This entry collects electron affinity, mean nearest-neighbour distance and ionisation energy of 10 single layers. We calculated everything with WC, using GPAW.

| crystal | electron affinity (eV) | mean nearest-neighbour distance (Å) | ionisation energy (eV) |
|---|---|---|---|
| PdSe2 | 4.0 | 2.41 | 5.43 |
| PdTe2 | 3.9 | 2.58 | 5.19 |
| ZrSe3 | 5.0 | 2.55 | 5.20 |
| PdS2 | 4.3 | 2.17 | 5.58 |
| BN | 1.2 | 1.44 | 5.89 |
| ZrHfSnSe6 | 5.7 | 2.68 | 5.74 |
| ZrS2 | 5.3 | 2.55 | 6.38 |
| AlBN2 | 1.9 | 1.53 | 5.32 |
| MnBi2Te2Se2 | 4.6 | 2.84 | 5.00 |
| Tl2O | 4.2 | 2.51 | 4.87 |

MnBi2Te2Se2 comes out with the largest mean nearest-neighbour distance, 2.84 Å. The smallest mean nearest-neighbour distance belongs to BN, at 1.44 Å. In most cases the crystal with the larger electron affinity also has the larger mean nearest-neighbour distance. PdS2 and PdTe2 don't fit this. The electron affinity of PdS2 is larger (4.3 eV vs. 3.9 eV), but its mean nearest-neighbour distance of 2.17 Å is smaller than the 2.58 Å of PdTe2.